The table below lists the minimum direct gap, electron affinity and ionisation energy of 9 films that contain arsenic, all calculated with SCAN in GPAW. The structures themselves come from an earlier relaxation with r2SCAN.

```
crystal,crystal structure,film,minimum direct gap (eV),electron affinity (eV),ionisation energy (eV)
Al2GaAsP2(11-20),P3m1,3.9 Å,2.53,3.68,6.1
Al2GaAs3(010),Imm2,12.2 Å,1.93,4.09,5.4
Al3AsPN(11-20),P3m1,7.3 Å,1.69,3.82,5.5
Ga3As2P(010),Imm2,17.8 Å,1.47,4.04,5.2
AlGaInAs3(010),Imm2,10.3 Å,1.29,4.18,5.2
Al2SbAs(110),–,"9 Å, As at the surface",1.25,4.09,5.2
AlGaBAs3(11-20),P3m1,9.6 Å,1.09,4.36,5.2
GaAs(001),Pa-3,10.6 Å,0.80,4.20,5.0
AlAs(110),zinc blende,6.0 Å,0.78,5.02,5.6
```

Of all the crystals listed, Al2GaAsP2(11-20) has the largest minimum direct gap (2.53 eV) and AlAs(110) the smallest minimum direct gap (0.78 eV). Sorting the table by electron affinity reveals a broad trend: crystals with a larger electron affinity mostly have a smaller minimum direct gap. One pair that goes against it is Al2GaAs3(010) and Ga3As2P(010). Although Al2GaAs3(010) has the larger electron affinity, 4.09 eV compared with 4.04 eV, its minimum direct gap of 1.93 eV is larger than the 1.47 eV of Ga3As2P(010).